We calculated the formation energy and density of 9 crystals of four elements with PBE+D3, using SIESTA, and list them in the following table. The mean atomic mass was obtained from the formula of each crystal, not calculated.

```
crystal,structure,mean atomic mass (u),formation energy (eV/atom),density (g/cm³)
BaCaBr2F2,R3m,62.54,-3.2946,4.06
Mg3CdI2N2,Cmm2,58.39,-0.6852,4.27
Sb2IBrO2,P4mm,80.39,-1.0915,6.03
CsRb3Ga4S8,C2,57.79,-1.2522,3.18
Mg8As4Br3Cl,R-3m,48.08,-1.0142,3.53
BaCaCl2F2,R3m,47.72,-3.4365,3.37
Mg8As4BrCl3,R-3m,42.52,-1.0425,3.21
Mg2Cd3HgTe6,C2,112.67,-0.4593,5.50
Al3InSb2As2,Cmm2,73.64,-0.2657,4.38
```

Crystals with a higher density tend to have a higher mean atomic mass as well. Compared with CsRb3Ga4S8, BaCaCl2F2 has a higher density (3.37 g/cm³ versus 3.18 g/cm³) and yet a lower mean atomic mass (47.72 u versus 57.79 u). The lower density of CsRb3Ga4S8 comes from the space its atoms occupy: 30.132 Å³ per atom, against 23.497 Å³ for BaCaCl2F2. This outweighs their greater mass. Grouping the crystals by whether they contain chlorine gives a mean density of 3.37 g/cm³ for the 3 that do and 4.57 g/cm³ for the others.